For 14 crystals of space group P-3m1, the Young's modulus, density, Poisson's ratio and Debye temperature given here were computed with SevenNet-l3i5, using SevenNet. Whether every one of these crystals can be synthesised is not something these calculations reveal, and some are known only as hypothetical structures.

| crystal | Young's modulus (GPa) | density (g/cm³) | Poisson's ratio | elastic Debye temperature (K) |
|---|---|---|---|---|
| HfNb2C3 | 413 | 9.4 | 0.2462 | 609.6 |
| Ba3Ti2NbO9 | 206 | 6.1 | 0.2619 | 508.8 |
| Hf3Ta3Al6C10 | 290 | 8.8 | 0.2720 | 525.1 |
| Ti3Nb3Al2C4 | 221 | 5.5 | 0.2878 | 560.8 |
| LaYMn2O6 | 149 | 5.2 | 0.3267 | 456.8 |
| Al2PbC2 | 107 | 6.4 | 0.3322 | 341.1 |
| MnNi9Pt2 | 190 | 11.5 | 0.3388 | 365.6 |
| Al3CoNiRu | 169 | 6.7 | 0.3441 | 443.0 |
| Cu5AuSn6 | 51 | 8.5 | 0.3850 | 182.6 |
| CuAu5Sn6 | 41 | 10.5 | 0.4007 | 139.7 |
| ZnCd2F6 | 53 | 5.8 | 0.4060 | 260.1 |
| CoAgAs2 | 46 | 7.6 | 0.4228 | 190.1 |
| CrMo3N4 | 157 | 8.3 | 0.4247 | 405.9 |
| CoPt2Si6 | 58 | 7.7 | 0.4339 | 223.1 |

On the whole, the Young's modulus follows the Debye temperature. Where the Debye temperature is higher, the Young's modulus is usually higher too. Compare LaYMn2O6 with MnNi9Pt2. The former has the higher Debye temperature, 456.8 K against 365.6 K, but its Young's modulus is lower, 149 GPa against 190 GPa.